### Band gaps of crystals that contain oxygen

The following values of the band gaps refer to 17 crystals that contain oxygen and were obtained from PBEsol calculations performed with GPAW 26.7.0. All structures used here were previously relaxed with PBE. Unlike the other columns, the mean atomic mass is obtained from the formula alone and not from the calculations.

| crystal | mean atomic mass (u) | band gap (eV) |
|---|---|---|
| La2HfCoO6 (Fm-3m) | 61 | 0.000 |
| Li2MnFeO4 (I-4m2) | 24 | 0.000 |
| Cs2O (R-3m) | 94 | 0.536 |
| Ba4Sb2O (I4/mmm) | 116 | 0.584 |
| SrLi2Nb2O7 (I4/mmm) | 33 | 1.516 |
| TiSiO4 (P-42_1m) | 23 | 1.556 |
| HfTi2Pb3O9 (P4/mmm) | 69 | 1.613 |
| YTaPb2O6 (P4/mmm) | 78 | 1.631 |
| Ba2Ti4SnPbO12 (Amm2) | 49 | 1.658 |
| CsAu3O2 (P-3m1) | 126 | 1.894 |
| Si2GeSnO8 (Pmmm) | 31 | 1.953 |
| Ba2TaBiO6 (Pmm2) | 76 | 1.957 |
| Sr2HfTiO6 (Fm-3m) | 50 | 2.445 |
| Mg3ZnO4 (Cmmm) | 25 | 3.111 |
| Ba2YTaO6 (Fm-3m) | 64 | 3.331 |
| SrZr2PbO6 (Amm2) | 57 | 3.405 |
| ZrHf3O8 (C222) | 63 | 4.146 |

Although the band gap of Si2GeSnO8 (1.953 eV) is close to that of Ba2TaBiO6 (1.957 eV), their mean atomic mass values, 31 u and 76 u, are distinctly different. The mean atomic mass does not appear to follow the band gap in any systematic way for the crystals listed here.

The calculations do not show that every one of these crystals can be produced, and a number of them are purely hypothetical.